Calculated densities of states near the Fermi level of crystals of space group P2_1/m that contain tin

What follows is a table of 8 crystals of space group P2_1/m that contain tin together with their densities of states near the Fermi level. The values are not measured but calculated, using PBEsol as implemented in VASP 6.6.1. The column of mean atomic masses is derived from the formulae and does not depend on the calculations.

| crystal | DOS within 0.2 eV of the Fermi level (states/eV per atom) | mean atomic mass (u) |
|---|---|---|
| SiSn2C | 0.089 | 69 |
| Ge3Sn | 0.144 | 84 |
| CuAg2Sn | 0.249 | 99 |
| NiPdSn2 | 0.312 | 101 |
| InAg2Sn | 0.334 | 112 |
| CuPd2Sn | 0.352 | 99 |
| Ag2PdSn | 0.352 | 110 |
| Hf2SiSn | 0.386 | 126 |

Comparing the mean atomic mass with the density of states near the Fermi level, one finds that the two mostly rise together, a higher mean atomic mass going with a higher density of states near the Fermi level in most of the table. A departure from this tendency is seen for NiPdSn2 and CuPd2Sn. Of the two, NiPdSn2 has the higher mean atomic mass, 101 u compared with 99 u, whereas its density of states near the Fermi level, 0.312 states/eV per atom, is lower than the 0.352 states/eV per atom of CuPd2Sn. Grouping the crystals shows a mean density of states near the Fermi level of 0.339 states/eV per atom for the 3 that contain palladium, set against 0.240 states/eV per atom for all the others.